For 10 crystals of three elements, the band gap, density and minimum optical phonon frequency were calculated with PBEsol+D3 using SIESTA. The results are collected in the following table.

\begin{tabular}{lrrrr}
\hline
crystal & structure & band gap (eV) & density (g/cm³) & min. optical phonon at Γ (cm⁻¹) \\
\hline
Cd2SeS & P4/mmm & 0.0 & 6.682 & 40 \\
Al2PN & Cm & 0.3 & 2.790 & 104 \\
LiIO4 & I4\_1/a & 1.0 & 4.648 & 55 \\
ZnGeBr6 & R3 & 1.2 & 4.821 & 66 \\
BSbO4 & P6\_422 & 1.9 & 3.737 & -164 \\
Ba2GeO4 & I4/mmm & 2.2 & 6.651 & 109 \\
MgCdCl4 & P2/m & 3.8 & 3.398 & 66 \\
Mg3PbF8 & Pm-3m & 4.1 & 5.023 & -155 \\
MgZnCl4 & C2/m & 4.7 & 3.097 & 98 \\
BaClF & P4/nmm & 5.7 & 4.758 & 80 \\
\hline
\end{tabular}

In this table, the minimum optical phonon frequency shows no clear dependence on the density. The highest minimum optical phonon frequency in the table belongs to Ba2GeO4 (109 cm⁻¹), the lowest to BSbO4 (-164 cm⁻¹). Where the table lists a negative phonon frequency, the value should be read as imaginary. Such a frequency shows that the structure, in its present form, is not stable.